Results for point defects in crystals that contain magnesium: maximum atomic spin moment and gap between filled and empty levels

For 10 point defects in crystals that contain magnesium, we calculated maximum atomic spin moment and gap between filled and empty levels with LAK as implemented in VASP 6.6.1, and the results are collected below. The geometries come from an earlier relaxation with r2SCAN.

```
crystal       crystal structure                            defect  max. spin moment of an atom (μB)  gap between filled and empty levels (eV)
MgCr2S4                  spinel                            25% Pd                             3.009                                     0.000
MgZrTiO5                   Amm2                             10% N                             0.573                                     1.262
MgS                    wurtzite  H interstitial, cell of 37 atoms                             0.328                                     2.388
Mg4AsBr3Cl2               P-62m        Se-doped, cell of 30 atoms                             0.301                                     1.338
MgZnO2                      R3m      Zn vacancy, cell of 27 atoms                             0.300                                     0.000
Mg2SeS                      R3m        In-doped, cell of 28 atoms                             0.275                                     0.577
NaMgBO3                    C2/c                            25% Ge                             0.271                                     1.358
Mg4Si2GeSnN8                 P1        Sb-doped, cell of 32 atoms                             0.247                                     0.383
Mg3WN4                   Pmn2_1         V-doped, cell of 32 atoms                             0.228                                     0.085
MgO2                       Pa-3                           6.25% B                             0.120                                     0.000
```

Sorting the table by gap between filled and empty levels does not bring the maximum atomic spin moment into any clear order. The 3 crystals that contain sulfur have a mean maximum atomic spin moment of 1.204 μB, and the others one of 0.291 μB. The largest maximum atomic spin moment in the table belongs to MgCr2S4 with 25% Pd (3.009 μB), the smallest to MgO2 with 6.25% B (0.120 μB).